# Results for point defects in crystals that contain nitrogen: maximum atomic spin moment and maximum gap near the Fermi level

For 10 point defects in crystals that contain nitrogen, the maximum atomic spin moment and maximum gap near the Fermi level were calculated with HSE06@PBE in GPAW 26.7.0 and are given below. Geometries were taken from a prior relaxation with PBE.

```
crystal     crystal structure                                      defect  max. spin moment of an atom (μB)  max. gap near the Fermi level (eV)
BN                   wurtzite                 B vacancy, cell of 47 atoms                              0.23                                 4.8
Al2Ga3InN6                 Cm  Al vacancy (site 1 of 2), cell of 35 atoms                              0.23                                 0.9
Ga3InN4                    Pm  Ga vacancy (site 3 of 3), cell of 31 atoms                              0.23                                 0.6
GaAlN2                  P-4m2                Ga vacancy, cell of 31 atoms                              0.22                                 1.9
AlN                  wurtzite                Al vacancy, cell of 35 atoms                              0.22                                 3.0
Si3N4                    P31c   N vacancy (site 1 of 4), cell of 27 atoms                              0.21                                 1.9
SiGeN2O                    Cm                                      25% Bi                              0.19                                 2.6
BaSiN2                   Cmce                   C-doped, cell of 32 atoms                              0.18                                 2.2
Si4SN4O                    Cm   N vacancy (site 2 of 2), cell of 29 atoms                              0.17                                 1.8
Al5GaN6                  P31m   N vacancy (site 3 of 3), cell of 35 atoms                              0.13                                 2.9
```

The maximum atomic spin moment does not follow the maximum gap near the Fermi level in any clear way.